Calculated mean nearest-neighbour distance and formation energy of crystals that contain sodium

Here I collect 7 crystals that contain sodium together with their mean nearest-neighbour distance and formation energy. All values come from my own PW91 calculations in GPAW. I should add that calculations of this kind cannot show whether every crystal here can be made. Some exist only on paper.

| crystal | mean nearest-neighbour distance (Å) | formation energy (eV/atom) |
|---|---|---|
| NaTaO3 (R-3) | 2.0234 | -2.681 |
| KNaTa2O6 (R3) | 2.0586 | -2.671 |
| Na4HF3 (Pm-3m) | 2.3514 | -2.107 |
| Na4H3F (Pm-3m) | 2.3882 | -0.842 |
| Na2ScTe2F (Cmmm) | 2.6094 | -1.553 |
| Na2YTe2F (Cmmm) | 2.7360 | -1.702 |
| NaBiS2 (P4/mmm) | 2.7763 | -0.684 |

If we sort the table by mean nearest-neighbour distance, NaTaO3 comes at one end with 2.0234 Å and NaBiS2 at the other with 2.7763 Å. On the whole, crystals with a higher formation energy also have a larger mean nearest-neighbour distance, though the rule is not strict. Not every pair fits. For Na4H3F and Na2YTe2F the formation energy is -0.842 eV/atom and -1.702 eV/atom, the mean nearest-neighbour distance 2.3882 Å and 2.7360 Å, so Na4H3F has the smaller mean nearest-neighbour distance in spite of its higher formation energy.